# Calculated density of states near the Fermi level and formation energy of crystals of two elements

In what follows, 8 crystals of two elements are compared by their density of states near the Fermi level and formation energy, all calculated with LAK in VASP.

```
crystal	structure	DOS within 0.2 eV of the Fermi level (states/eV per atom)	formation energy (eV/atom)
Ti2N	P-31m	0.7	-1.3069
YTe	rock salt	0.6	-1.3031
Ta2N	P-31m	0.3	-0.9563
Al2Ir	P-62m	0.2	-0.8673
Mo3P2	P4/mbm	0.7	-0.2145
TaSi	Cmmm	0.4	-0.1550
CoSn	NiAs type	0.8	0.4322
SiSn	CsCl type	0.5	0.9297
```

Across these crystals, the density of states near the Fermi level does not follow the formation energy in any evident way. With 0.9297 eV/atom, SiSn has the highest formation energy in the table, and Ti2N has the lowest, at -1.3069 eV/atom.